Take 21 crystals of two elements. Their quasiparticle mass enhancement and maximum lasting d-shell moment were worked out with PBEsol+DMFT in w2dynamics, and that is what the table shows. The starting point is a set of structures relaxed with PBEsol, a different method from the one behind these results. The DMFT results are for the paramagnetic state at 600 K.

| crystal | structure | mass enhancement | max. lasting moment of a d shell (μB) |
|---|---|---|---|
| FePb | P6/mmm | 4.68 | 1.81 |
| CoAg | P4/mmm | 10.73 | 1.67 |
| Fe3Ni | C2/m | 3.25 | 1.61 |
| Co5Pd3 | Amm2 | 3.41 | 1.40 |
| Mn8Cr | I4/mmm | 2.09 | 1.07 |
| Co5Cu3 | R-3m | 2.59 | 1.04 |
| FeRu7 | Fm-3m | 1.51 | 1.04 |
| Co4Ni | Immm | 2.17 | 0.80 |
| Co7Ni | Fm-3m | 2.17 | 0.73 |
| MnSi | P2_13 | 1.78 | 0.63 |
| Fe3Mo | Cu3Au type | 1.76 | 0.55 |
| Cr3P4 | Immm | 1.26 | 0.38 |
| Fe2Se3 | R-3c | 1.45 | 0.35 |
| VPt2 | Immm | 1.26 | 0.29 |
| PtRu | P4/mmm | 1.19 | 0.23 |
| In2Co | I4/mcm | 1.40 | 0.23 |
| AlNi3 | Cu3Au type | 1.65 | 0.15 |
| TiIr | Pmma | 1.11 | 0.13 |
| NbS | WC type | 1.11 | 0.11 |
| Nb2S5 | C2/m | 1.03 | 0.07 |
| In2Rh | I4/mcm | 1.05 | 0.05 |

Of all the crystals here, the maximum lasting d-shell moment is largest for FePb (1.81 μB) and smallest for In2Rh (0.05 μB). The quasiparticle mass enhancement and the maximum lasting d-shell moment go the same way on the whole, in that the larger the one, the larger the other, as a rule rather than without fail.

The tendency does not hold for every pair. AlNi3 has the larger quasiparticle mass enhancement (1.65 against 1.26 for Cr3P4), yet its maximum lasting d-shell moment of 0.15 μB is smaller than that of Cr3P4, at 0.38 μB. If you split the table, the 5 crystals that contain iron come to a mean maximum lasting d-shell moment of 1.07 μB, and the rest to 0.56 μB.